## Crystals of space group Pmm2 and their band gaps

This page gathers band gaps for 7 crystals of space group Pmm2. None of these numbers are measured. They come from PBE0@PBE calculations run in GPAW 26.7.0. Before running these calculations, we relaxed all structures with r2SCAN+rVV10. The mean atomic mass in the table is not a calculated result. It follows directly from the formula. Keep in mind that not every crystal listed here has necessarily been made. Some are known only from calculations, and these calculations cannot show whether they can be made.

```
crystal    band gap (eV)  mean atomic mass (u)
TaPb2BiO6          2.991                  90.0
NbPb2BiO6          3.018                  81.2
Ba2TaBiO6          3.573                  76.1
LaNbPb2O6          3.580                  74.2
TaSn2BiO6          3.140                  72.3
Ca2TaBiO6          3.212                  56.6
GaBN2              4.449                  27.1
```

Crystals with a larger band gap tend to have a lower mean atomic mass, though not in every case. Not every pair follows this. For Ba2TaBiO6 the band gap is 3.573 eV and the mean atomic mass is 76.1 u. For TaSn2BiO6 they are 3.140 eV and 72.3 u. So the larger band gap here comes with the higher mean atomic mass.